### Crystals of space group Fm-3m that contain fluorine: minimum direct gaps

So far, 7 crystals of space group Fm-3m that contain fluorine have been calculated with r2SCANh in VASP 6.6.1, and their minimum direct gaps are listed in the table. Relaxation of the structures had been done with PBEsol before this step. Mean atomic masses were taken from the formulas, not from the calculations.

| crystal | mean atomic mass (u) | minimum direct gap (eV) |
|---|---|---|
| Na2ScCuF6 | 27 | 1.45 |
| NaAsF6 | 26 | 6.97 |
| Na2LiScF6 | 21 | 8.13 |
| Na2ScAgF6 | 31 | 3.53 |
| NaSbF6 | 32 | 6.96 |
| KNa2ScF6 | 24 | 6.99 |
| NaPF6 | 21 | 9.26 |

Crystals with a higher mean atomic mass mostly have a smaller minimum direct gap, though not in every case. Against this trend, NaSbF6 has a higher mean atomic mass than Na2ScCuF6 (32 u and 27 u), but its minimum direct gap of 6.96 eV is larger than the 1.45 eV of Na2ScCuF6. Going down the group in NaPF6 9.26 eV, NaAsF6 6.97 eV, NaSbF6 6.96 eV, the minimum direct gap decreases every time.